For 14 crystals that contain zinc, the longitudinal speed of sound, elastic constant C11, elastic constant C44 and density below were calculated with rigid-ion Morse in LAMMPS.

| crystal | structure | longitudinal speed of sound (km/s) | C11 (GPa) | C44 (GPa) | density (g/cm³) |
|---|---|---|---|---|---|
| Mg3ZnO4 | P4/mmm | 8.3 | 313.5 | 109.28 | 4.462 |
| MnZnSn2O6 | R3 | 5.9 | 275.4 | 44.17 | 6.454 |
| Ca4ZnO5 | R-3m | 7.0 | 174.7 | 83.44 | 4.002 |
| Mg3ZnGe2O8 | R-3m | 7.8 | 298.4 | 78.76 | 4.745 |
| MgZnSi2O6 | R3 | 8.2 | 369.3 | 63.71 | 4.383 |
| Mg2Zn3O5 | I-4m2 | 6.4 | 207.5 | 63.67 | 4.555 |
| ZnCoO2 | P3m1 | 5.7 | 190.8 | 41.38 | 5.502 |
| MgTiZnSnO6 | R3 | 6.7 | 306.3 | 46.86 | 5.371 |
| MgZnAl4O8 | F-43m | 8.9 | 280.4 | 124.41 | 4.128 |
| MgZn3Si2Sn2O12 | R3 | 6.5 | 324.6 | 41.69 | 5.760 |
| CaZnSn2O6 | R3 | 6.0 | 268.6 | 48.69 | 5.942 |
| Mg4ZnO5 | I4/mmm | 8.5 | 311.8 | 108.41 | 4.270 |
| ZnO | zinc blende | 5.9 | 171.8 | 68.87 | 5.797 |
| MgZnGe2O6 | R3 | 7.4 | 383.4 | 59.97 | 5.593 |

The longitudinal speed of sound tends to be higher where the elastic constant C44 is higher. Compare ZnO and MgTiZnSnO6: the elastic constant C44 is 68.87 GPa against 46.86 GPa, the longitudinal speed of sound 5.9 km/s against 6.7 km/s, so ZnO combines a higher elastic constant C44 with a longitudinal speed of sound that is lower. MgZnAl4O8 has the highest longitudinal speed of sound in the table (8.9 km/s), and ZnCoO2 has the lowest (5.7 km/s). The longitudinal speed of sound of MgZnSi2O6 is 8.2 km/s, that of Mg2Zn3O5 6.4 km/s, although their elastic constant C44 is nearly the same (63.71 GPa against 63.67 GPa). Mean longitudinal speed of sound: 7.6 km/s for the 9 crystals that contain magnesium, 6.1 km/s for the rest.

The calculations say nothing about whether all of these crystals can be made. Some have been described only on paper.